Memo on band gaps of crystals of space group Pm that contain oxygen

I ran SCAN calculations in VASP for 9 crystals of space group Pm that contain oxygen and collected their band gaps in the table below. Structural relaxation was done separately, with PBEsol, before the calculations reported here. The mean atomic mass in the table is not a calculated result. It follows directly from the chemical formula.

```
crystal,band gap (eV),mean atomic mass (u)
K2TaNbO6,2.322,44.8
Rb2TaNbO6,2.438,54.1
Ti3VO6,0.000,29.1
TaNbVSbO10,1.542,43.3
In3Cu5O4,0.000,60.5
HfMoO5,0.704,50.6
CuSbTe2O8,0.000,47.4
Na2TaNbO6,2.489,41.6
Hf2SiSnO8,3.379,52.6
```

Going down the group in Na2TaNbO6 2.489 eV, K2TaNbO6 2.322 eV, Rb2TaNbO6 2.438 eV, the band gap shows no steady trend. Within this table, the mean atomic mass does not follow the band gap in either direction. Mean band gap: 2.198 eV for the 4 crystals that contain niobium, 0.817 eV for the others. These calculations do not show whether all of these crystals can be made. Some of them exist only on paper.